Maximum zone-centre phonon frequency without LO shift, lattice parameter a and minimum optical phonon frequency for a set of crystals of the WC type that contain silver

For 9 crystals of the WC type that contain silver, the maximum zone-centre phonon frequency without LO shift, lattice parameter a and minimum optical phonon frequency were calculated with PBEsol, using VASP, and are collected in the table that follows.

| crystal | max. phonon at Γ, no LO shift (cm⁻¹) | a (Å) | min. optical phonon at Γ (cm⁻¹) |
|---|---|---|---|
| NiAg | 242 | 2.6836 | 100.3 |
| CoAg | 229 | 2.6649 | 99.0 |
| CuAg | 218 | 2.7503 | 94.7 |
| AgRu | 216 | 2.6988 | 90.3 |
| AgPd | 205 | 2.7828 | 80.9 |
| AgMo | 202 | 2.7378 | 96.0 |
| GaAg | 188 | 2.9621 | 83.7 |
| AgSn | 138 | 3.3086 | 67.4 |
| AgSb | 129 | 3.3556 | 54.1 |

The lattice parameter a is largest for AgSb, which reaches 3.3556 Å, and smallest for CoAg, which has 2.6649 Å. A higher minimum optical phonon frequency is generally accompanied by a smaller lattice parameter a in this table. Consider, as a counterexample, NiAg and CoAg. The minimum optical phonon frequency is 100.3 cm⁻¹ for NiAg and 99.0 cm⁻¹ for CoAg, whereas the lattice parameter a is 2.6836 Å and 2.6649 Å, so the lattice parameter a of NiAg is larger despite its higher minimum optical phonon frequency.